# Point defects in crystals that contain sulfur and their calculated maximum atomic spin moment and maximum gap near the Fermi level

Listed below are the calculated maximum atomic spin moment and maximum gap near the Fermi level of 8 point defects in crystals that contain sulfur. All values come from r2SCAN calculations carried out in GPAW. The crystal structures had been relaxed with PBE before these calculations.

```
crystal    crystal structure                                                              defect  max. spin moment of an atom (μB)  max. gap near the Fermi level (eV)
K6BiSbS8                  Cm                                                            16.7% Sr                             0.149                               1.106
CdS                 wurtzite                  5.56% As, −0.8% biaxial strain in the (0001) plane                             0.204                               1.018
Al2SeS                     –                                   Sb-doped, sheet, cell of 36 atoms                             0.234                               1.429
AlGa3S6                   Cm                          Ga vacancy (site 3 of 3), cell of 29 atoms                             0.235                               1.010
Li4SeS                  R-3m                                           N-doped, cell of 24 atoms                             0.280                               2.458
ZnCdHgS3                P3m1  Cu-doped, +2% biaxial strain in the (0001) plane, cell of 24 atoms                             0.373                               0.631
GaInS3                    Cm                                                              25% Ti                             0.692                               0.732
FeCu2SnS4               Fmm2                                          Ge-doped, cell of 32 atoms                             3.231                               0.313
```

As a general tendency, the maximum gap near the Fermi level is smaller where the maximum atomic spin moment is larger. One exception concerns N-doped Li4SeS and CdS with 5.56% As. The maximum atomic spin moment is larger for N-doped Li4SeS (0.280 μB) than for CdS with 5.56% As (0.204 μB), while the maximum gap near the Fermi level of N-doped Li4SeS, at 2.458 eV, is larger than that of CdS with 5.56% As, at 1.018 eV.